### Calculated lattice parameter a, band gap and density for crystals of space group I-42d

For 7 crystals of space group I-42d I calculated the lattice parameter a, band gap and density with r2SCAN+rVV10, using VASP, and collected the results below. The mean atomic mass column isn't a calculated result. It follows directly from the formula.

| crystal | a (Å) | band gap (eV) | mean atomic mass (u) | density (g/cm³) |
|---|---|---|---|---|
| BeSnSb2 | 6.064 | 0.24 | 93 | 5.511 |
| BeSnAs2 | 5.599 | 0.95 | 69 | 5.218 |
| BeSnP2 | 5.397 | 1.18 | 47 | 3.985 |
| MgGeAs2 | 5.947 | 1.24 | 62 | 4.189 |
| MgSiAs2 | 5.905 | 1.44 | 51 | 3.619 |
| MgCdTe2 | 6.475 | 2.10 | 98 | 4.783 |
| SnS2 | 5.595 | 2.15 | 61 | 3.760 |

- On the whole, mean atomic mass goes up with lattice parameter a: where the lattice parameter a is larger, the mean atomic mass tends to be higher too.
- Compare MgGeAs2 and BeSnAs2: MgGeAs2 has a lattice parameter a of 5.947 Å and BeSnAs2 one of 5.599 Å, so MgGeAs2 has the larger lattice parameter a. Its mean atomic mass is lower, though: 62 u for MgGeAs2, 69 u for BeSnAs2.
- Mean lattice parameter a: 5.664 Å for the 4 crystals that contain tin, 6.109 Å for all others.